Computed maximum shift of a host atom and defect formation energy of gold vacancies in crystals that contain gold

For 12 gold vacancies in crystals that contain gold I ran PET-OMAD-S calculations in UPET. The table gives the resulting maximum shift of a host atom and defect formation energy.

| crystal | crystal structure | defect | max. shift of a host atom (Å) | defect formation energy (eV) |
|---|---|---|---|---|
| Ti3Au | Pm-3n | Au vacancy, cell of 31 atoms | 0.012 | 4.145 |
| Zr3Au | Pm-3n | Au vacancy, cell of 31 atoms | 0.019 | 2.382 |
| AuPd3 | Cu3Au type | Au vacancy, cell of 31 atoms | 0.052 | 1.771 |
| TiAu | P4/nmm | Au vacancy, cell of 31 atoms | 0.071 | 1.963 |
| Ba2AuPtAs2 | P-6m2 | Au vacancy, cell of 23 atoms | 0.074 | 0.907 |
| Zr2Al3Au | R-3m | Au vacancy, cell of 47 atoms | 0.078 | 2.803 |
| ZnAu | CsCl type | Au vacancy, cell of 31 atoms | 0.090 | 0.115 |
| AuPt3 | C2/c | Au vacancy, cell of 31 atoms | 0.093 | 0.970 |
| Au5Sn | R32 | Au vacancy (next to 10 Au and 2 Sn), cell of 23 atoms | 0.119 | 0.366 |
| CuAu5Sn6 | R-3 | Au vacancy (site 3 of 3), cell of 23 atoms | 0.160 | 0.734 |
| AuSn | NiAs type | Au vacancy, cell of 31 atoms | 0.166 | 0.671 |
| La2Au3Sb | Pmm2 | Au vacancy (next to 1 Au and 2 Sb), +1% biaxial strain in the (001) plane, cell of 23 atoms | 0.212 | 0.791 |

The defect formation energy is highest for the Au vacancy in Ti3Au, with 4.145 eV, and lowest for the Au vacancy in ZnAu, with 0.115 eV. A higher defect formation energy tends to go with a smaller maximum shift of a host atom, though not in every case. Compare the Au vacancy in La2Au3Sb and the Au vacancy in ZnAu. The defect formation energy of the Au vacancy in La2Au3Sb is higher (0.791 eV against 0.115 eV), but its maximum shift of a host atom, 0.212 Å, is larger than that of the Au vacancy in ZnAu, 0.090 Å. Crystals that contain tin (3 of them) show a mean defect formation energy of 0.590 eV. The others show 1.761 eV.